The volume per atom, minimum optical phonon frequency, density and maximum zone-centre phonon frequency without LO shift shown here were calculated for 9 crystals of space group Pmn2_1 with SevenNet at the SevenNet-0 level.

| crystal | volume per atom (Å³) | min. optical phonon at Γ (cm⁻¹) | density (g/cm³) | max. phonon at Γ, no LO shift (cm⁻¹) |
|---|---|---|---|---|
| MnCoB2 | 8.019 | 152.45 | 7.014 | 739.18 |
| Ni2W2CS | 11.797 | −59.71 | 12.414 | 570.08 |
| YTi2AuO6 | 12.366 | −125.76 | 6.413 | 658.96 |
| PbSO4 | 15.694 | 32.58 | 5.348 | 1046.94 |
| ZrNiGe2 | 16.564 | 40.51 | 7.398 | 280.95 |
| Si3Ge | 21.294 | 98.02 | 3.058 | 387.05 |
| LuTaO4 | 21.446 | 17.06 | 5.419 | 948.58 |
| Si3Sn | 23.737 | 69.12 | 3.550 | 423.00 |
| LiAgCl2 | 24.450 | 24.19 | 3.153 | 325.26 |

Crystals with larger volumes per atom mostly have lower densities. The trend does not always hold. ZrNiGe2 has a larger volume per atom than YTi2AuO6 (16.564 Å³ against 12.366 Å³), yet its density is higher: 7.398 g/cm³ compared with 6.413 g/cm³. Mean atomic mass explains why ZrNiGe2 is denser than YTi2AuO6 despite its larger volume per atom: 73.79 u for ZrNiGe2 against 47.76 u for YTi2AuO6. Density equals mean atomic mass over volume per atom, so the mass difference decides the comparison.

The table reports imaginary phonon frequencies as negative numbers. Where one appears, the structure is not stable in this form.